A table of change in volume per atom and distance to the site's neighbours for point defects in crystals that contain indium

Below are the change in volume per atom and distance to the site's neighbours of 16 point defects in crystals that contain indium. None of these numbers comes from experiment. They were all calculated in UPET at the PET-OMAD-S level.

| crystal | crystal structure | defect | change in volume (%) | mean distance to neighbours (Å) |
|---|---|---|---|---|
| InCuSe2 | P-4m2 | Sn-doped, cell of 32 atoms | 0.60 | 2.667 |
| GaIn4Sb5 | R3m | 5% Te | 0.37 | 2.914 |
| InP | zinc blende | As-doped, cell of 32 atoms | 0.64 | 2.616 |
| La2Al3In | Pmm2 | 4.17% Zn | 0.10 | 2.685 |
| Al4In4Sb3As5 | Cm | 12.5% Si | -0.43 | 2.477 |
| In2CdO4 | spinel | Zr-doped, cell of 28 atoms | 0.46 | 2.117 |
| Sc3InN4 | R-3m | Ge-doped, cell of 32 atoms | -1.90 | 2.139 |
| YScInN3 | Imm2 | S-doped, cell of 30 atoms | 3.27 | 2.553 |
| AlInAs2 | P-3m1 | 25% Sn | 6.84 | 3.077 |
| Ta6In5 | P6_3/mmc | Ag-doped, cell of 44 atoms | -0.28 | 2.935 |
| InAuO2 | R-3m | 7.14% N | -0.06 | 2.097 |
| InAlN2 | Cm | C-doped, cell of 32 atoms | 0.86 | 2.050 |
| InB2As2P | P3m1 | Si-doped, cell of 24 atoms | 4.76 | 2.367 |
| InCuO2 | P6_3/mmc | 12.5% Sn, −3.6% biaxial strain in the (0001) plane | 0.16 | 2.084 |
| AlGa2In3As6 | P3m1 | Ge-doped, cell of 36 atoms | 0.16 | 2.501 |
| AlGaIn2P4 | Cm | 6.25% C | -3.26 | 2.091 |

For AlInAs2 with 25% Sn the change in volume per atom is 6.84 %. No crystal in the table goes above that. For AlGaIn2P4 with 6.25% C it is -3.26 %, and none goes below. Look at the change in volume per atom and distance to the site's neighbours columns side by side. No clear trend appears in this set.